Crystals that contain cadmium: effective electron mass and minimum direct gap

I ran 13 crystals that contain cadmium through GPAW at the GLLB-SC level. The table gives their effective electron mass and minimum direct gap. I didn't relax the structures with the method used here. They had been relaxed with HSE06 beforehand. I didn't calculate the mean atomic mass. It's taken from the formula of each crystal.

| crystal | structure | electron mass (mₑ) | minimum direct gap (eV) | mean atomic mass (u) |
|---|---|---|---|---|
| Mg2ZnCdTe4 | Cm | 0.174 | 2.5 | 92.10 |
| CdPb2SeS2 | P-3m1 | 0.280 | 1.5 | 111.65 |
| CdTiO3 | I4/mcm | 0.371 | 3.6 | 41.65 |
| ZnCdPbSe3 | P3m1 | 0.235 | 2.2 | 103.65 |
| CdP2 | Pna2_1 | 0.543 | 2.7 | 58.12 |
| CdSiP2 | I-42d | 0.364 | 2.4 | 50.61 |
| GaCd2CuS4 | I-42m | 0.167 | 2.0 | 60.79 |
| MgCd2HgSe4 | I-42m | 0.123 | 1.6 | 95.70 |
| CdTe | wurtzite | 0.084 | 1.4 | 120.00 |
| Cd4SiGeO8 | P2/m | 0.237 | 2.4 | 48.45 |
| MgCdS2 | P3m1 | 0.240 | 3.6 | 50.21 |
| Cd2SiSnP4 | I-4 | 0.140 | 2.2 | 61.94 |
| CdSe | zinc blende | 0.093 | 1.4 | 95.69 |

For effective electron mass, CdP2 is at the top with 0.543 mₑ. CdTe is at the bottom with 0.084 mₑ. There is a rough trend. A larger minimum direct gap mostly comes with a larger effective electron mass. Compare Mg2ZnCdTe4 with CdPb2SeS2. Mg2ZnCdTe4 has a larger minimum direct gap (2.5 eV against 1.5 eV). Its effective electron mass, though, is smaller: 0.174 mₑ against 0.280 mₑ. I split the table. The 3 crystals that contain phosphorus average 0.349 mₑ in effective electron mass. The remaining ones average 0.200 mₑ.